## Calculated transverse speed of sound, longitudinal speed of sound, Poisson's ratio and mean nearest-neighbour distance of crystals of space group P-3m1

The following table gives calculated values for the transverse speed of sound, longitudinal speed of sound, Poisson's ratio and mean nearest-neighbour distance of 11 crystals of space group P-3m1. All values come from MACE-MPA-0 calculations performed in MACE 0.3.16.

| crystal | transverse speed of sound (km/s) | longitudinal speed of sound (km/s) | Poisson's ratio | mean nearest-neighbour distance (Å) |
|---|---|---|---|---|
| CrMoP2 | 4.5 | 7.6 | 0.23 | 2.3680 |
| Na3Bi2PS6 | 2.5 | 4.2 | 0.24 | 2.7920 |
| Sr3SO2 | 3.0 | 5.2 | 0.25 | 2.7108 |
| LiNiSn2 | 1.8 | 3.3 | 0.26 | 2.6480 |
| Ba3Zr2PbO9 | 3.3 | 5.9 | 0.27 | 2.3051 |
| BaSrCd4As4 | 2.1 | 3.7 | 0.28 | 2.8727 |
| In2Fe9GeC3 | 3.5 | 6.5 | 0.30 | 2.0773 |
| Zr2GeO6 | 3.5 | 7.3 | 0.35 | 2.1116 |
| Ti3Be2Ga | 3.1 | 6.4 | 0.35 | 2.5633 |
| SrPbO2 | 1.8 | 3.8 | 0.35 | 2.5911 |
| Ni6Cu2AuSn3 | 1.6 | 4.3 | 0.42 | 2.5706 |

The mean nearest-neighbour distance is largest for BaSrCd4As4, with 2.8727 Å, and smallest for In2Fe9GeC3, with 2.0773 Å. A higher longitudinal speed of sound is usually accompanied by a smaller mean nearest-neighbour distance in this table. Not every crystal fits. CrMoP2 has a higher longitudinal speed of sound than In2Fe9GeC3 (7.6 km/s against 6.5 km/s), but a larger mean nearest-neighbour distance (2.3680 Å against 2.0773 Å). With longitudinal speeds of sound of 6.5 km/s and 6.4 km/s, In2Fe9GeC3 and Ti3Be2Ga are almost alike in this respect, whereas their mean nearest-neighbour distances, 2.0773 Å and 2.5633 Å, are clearly apart.